For 19 crystals of space group Cc we computed the density and volume per atom with PET-OMat-S in UPET, and the results are collected in the table. The mean atomic mass is included for reference and is simply worked out from the formula of each crystal.

\begin{tabular}{lrrr}
\hline
crystal & mean atomic mass (u) & density (g/cm³) & volume per atom (Å³) \\
\hline
Cs5KZnSe4 & 99 & 3.990 & 41.0 \\
Ga3Sb2N & 78 & 5.833 & 22.1 \\
NbSnBi & 140 & 9.731 & 23.9 \\
SiGe5N8 & 36 & 4.826 & 12.4 \\
PdPtSi2 & 89 & 9.766 & 15.2 \\
Ni2BC & 35 & 6.972 & 8.3 \\
InSbTe3 & 124 & 5.342 & 38.5 \\
Al2GaP3 & 36 & 2.871 & 20.9 \\
Si2GeN4 & 26 & 4.230 & 10.4 \\
NbGaBi & 124 & 9.307 & 22.1 \\
In2Se3 & 93 & 4.958 & 31.2 \\
AlGaInAs3 & 73 & 4.738 & 25.5 \\
MgZn3O4 & 36 & 4.777 & 12.4 \\
AlIn2N3 & 50 & 5.897 & 14.0 \\
Mg2VInO6 & 31 & 4.150 & 12.4 \\
PdPt3Si4 & 100 & 10.934 & 15.3 \\
InCuSeS & 72 & 5.122 & 23.5 \\
LiPSe2 & 49 & 3.702 & 22.0 \\
Si2Ge3Sn & 65 & 4.487 & 24.2 \\
\hline
\end{tabular}

A higher mean atomic mass is usually found in the crystals with a larger volume per atom, although not in every case. Compare Si2Ge3Sn with PdPt3Si4. Although Si2Ge3Sn has a larger volume per atom (24.2 Å³ versus 15.3 Å³), its mean atomic mass is lower (65 u versus 100 u). For NbSnBi the volume per atom is 23.9 Å³, for InCuSeS it is 23.5 Å³, almost the same. Their mean atomic mass, on the other hand, is 140 u and 72 u. In the volume per atom column the two ends are Cs5KZnSe4 and Ni2BC: Cs5KZnSe4 has the largest volume per atom with 41.0 Å³, and Ni2BC the smallest volume per atom with 8.3 Å³.